The table below lists the calculated formation energy and band gap of 19 crystals of space group P1 that contain phosphorus, obtained with PBEsol in VASP. Keep in mind that the mean atomic mass follows from the formula alone.

```
crystal	formation energy (eV/atom)	band gap (eV)	mean atomic mass (u)
TaNbP2	-1.0646	0.000	84.0
Ta3Nb3P2N4	-0.9432	0.000	78.3
Al4In6SbAs8P	-0.2570	0.405	77.4
Ga2InSb3As2P4	0.0462	0.000	74.4
Nb2AsP	-0.9215	0.000	72.9
Ga4SbAs2P	-0.2559	0.279	72.7
Zn4Sn4SbP7	-0.1389	0.316	67.2
Ga4InAs2P3	-0.3258	0.973	63.6
AlGa5As4P2	-0.3604	0.996	61.4
Al5Ga3In4As6P6	-0.3251	0.633	59.9
Al3Ga2InAs2P4	-0.4105	1.283	50.7
Al2GaInP4	-0.4194	1.197	45.3
Na6AsPSe4S4	-0.7699	0.979	43.0
AlIn3P2O10	-2.0895	2.476	37.1
Al2Ga4PN5	-0.6897	1.349	36.2
GaInP2N4O2	-0.7863	3.027	33.5
AlInPO5	-2.2986	3.084	31.6
Al6GaBP8	-0.4538	1.215	30.6
Al3InP2O10	-2.5513	3.605	26.1
```

Averaged over the 4 crystals that contain oxygen, the band gap comes to 3.048 eV, compared with 0.642 eV for the rest. As a rule, though not without exceptions, a higher mean atomic mass goes with a smaller band gap in this table. Against the tendency, AlIn3P2O10 combines a higher mean atomic mass than Al6GaBP8 (37.1 u against 30.6 u) with a band gap that is larger (2.476 eV against 1.215 eV).